Volume per atom and density for a set of crystals of space group F-43m

For 12 crystals of space group F-43m, we calculated volume per atom and density with MACE-MPA-0, using MACE. The results are given in the following table. Only the mean atomic mass is not a calculated quantity here. It is fixed by the formula.

```
crystal     mean atomic mass (u)  volume per atom (Å³)  density (g/cm³)
NaClO4                        20                16.379            2.069
BaCaYAsO6                     44                13.649            5.319
SrNbCrSnO6                    45                12.928            5.744
BaCaYBiO6                     57                16.077            5.901
Cd4SiSnO8                     52                13.284            6.468
In5CuO8                       55                13.860            6.552
SrHfTiSnO6                    53                13.227            6.637
BaSrDySbO6                    61                15.110            6.651
LiMgPtSn                      86                17.078            8.387
ReTeS                        115                21.881            8.749
TiAlIrRu                      92                14.242           10.730
TaAlAgIr                     127                16.157           13.052
```

The density ranges from 2.069 g/cm³ for NaClO4 to 13.052 g/cm³ for TaAlAgIr. The mean atomic mass and the density tend to rise together: a higher mean atomic mass usually comes with a higher density.

Against this trend, BaCaYBiO6 has a higher mean atomic mass than SrHfTiSnO6 (57 u versus 53 u), and still the density of BaCaYBiO6 is lower: 5.901 g/cm³ against 6.637 g/cm³. BaCaYBiO6 has the heavier atoms, yet it is less dense than SrHfTiSnO6. The explanation is the volume per atom: 16.077 Å³ for BaCaYBiO6 and 13.227 Å³ for SrHfTiSnO6. Dividing mass by volume, the larger volume of BaCaYBiO6 gives it the lower density. If the table is split into the 8 crystals that contain oxygen and the remainder, the mean density is 5.668 g/cm³ in the first group and 10.229 g/cm³ in the second.